# Results: lattice parameter a, elastic constant C33, elastic constant C13 and elastic constant C12 of crystals of space group P4mm that contain arsenic

In the table, 10 crystals of space group P4mm that contain arsenic are listed together with their lattice parameter a, elastic constant C33, elastic constant C13 and elastic constant C12, obtained from MACE-MPA-0 calculations performed in MACE 0.3.16.

| crystal | a (Å) | C33 (GPa) | C13 (GPa) | C12 (GPa) |
|---|---|---|---|---|
| Ba2ZrHfAs4 | 5.049 | 67.44 | 19 | 95 |
| NaTi2AsC | 4.000 | 89.37 | 24 | 73 |
| LiZnFe2As2 | 3.849 | 155.47 | 65 | 58 |
| Th2AsIO2 | 4.016 | 197.35 | 68 | 52 |
| NaLiFe2As2 | 3.807 | 116.77 | 50 | 45 |
| Mg2Pb3As3 | 5.017 | 53.71 | 41 | 37 |
| Ta4AsBr | 3.420 | 12.48 | 7 | 34 |
| Mn2Cu2SbAs | 3.818 | 117.54 | 45 | 26 |
| BaNi2AsP | 3.926 | 132.00 | 62 | 24 |
| Li4Fe4BiAs3 | 5.396 | 96.14 | 32 | 22 |

No tendency linking the elastic constant C13 to the lattice parameter a could be identified from these data. Of the crystals listed, Li4Fe4BiAs3 has the largest lattice parameter a, 5.396 Å, and Ta4AsBr has the smallest lattice parameter a, 3.420 Å.